Using UPET at the PET-OMat-S level, we calculated the mean nearest-neighbour distance, Debye temperature, density and minimum optical phonon frequency of 20 crystals of space group Pm. The table summarizes the results.

```
crystal       mean nearest-neighbour distance (Å)  elastic Debye temperature (K)  density (g/cm³)  min. optical phonon at Γ (cm⁻¹)
CsBaSb4                                    3.1812                         133.23             5.06                               36
Cs3KAg2As2                                 3.1273                         112.15             4.50                               37
Mg3Zn2Cd3Te8                               2.7603                         176.32             4.78                               24
Cu5Au3Sn8                                  2.6527                         202.97             9.15                               38
Zr2HfMoSi4                                 2.5684                         464.52             7.10                              127
Hf3IrSi4                                   2.5411                         328.40            10.68                               76
Mg5ZnSe5S                                  2.5294                         258.42             3.30                               46
PdIr3Ge4                                   2.4971                         305.28            12.51                               76
Pt2Ir2SiGe3                                2.4752                         309.32            13.19                               59
HfNiPd2Si4                                 2.4580                         316.22             7.71                               80
V3Ni4Si                                    2.4390                         387.69             7.29                              103
Ta3NiSi4                                   2.4290                         346.64            10.07                               95
Al8As5P3                                   2.4248                         426.88             3.15                               61
CoPt2IrSi4                                 2.3810                         387.29            10.97                               73
Zn5HgS6                                    2.3709                         302.71             4.70                               32
Cr3Ru3P2                                   2.3500                         445.06             8.45                              102
CoNi4Pt3Si8                                2.3261                         390.41             8.57                               77
Co3IrSi4                                   2.3048                         489.83             8.05                              132
CoNi3Si3Ge                                 2.2986                         458.03             6.56                              137
ScAlIn2N4                                  2.0194                         472.86             5.20                               97
```

With 489.83 K, Co3IrSi4 shows the highest Debye temperature. Cs3KAg2As2 shows the lowest, with 112.15 K. Crystals with a higher Debye temperature tend to have a higher minimum optical phonon frequency as well. The trend does not hold for Al8As5P3 and HfNiPd2Si4. Although the Debye temperature of Al8As5P3 is higher (426.88 K versus 316.22 K), its minimum optical phonon frequency, 61 cm⁻¹, is lower than that of HfNiPd2Si4, 80 cm⁻¹. Averaged over the 4 crystals that contain cobalt, the Debye temperature is 431.39 K. The remaining crystals average 311.79 K.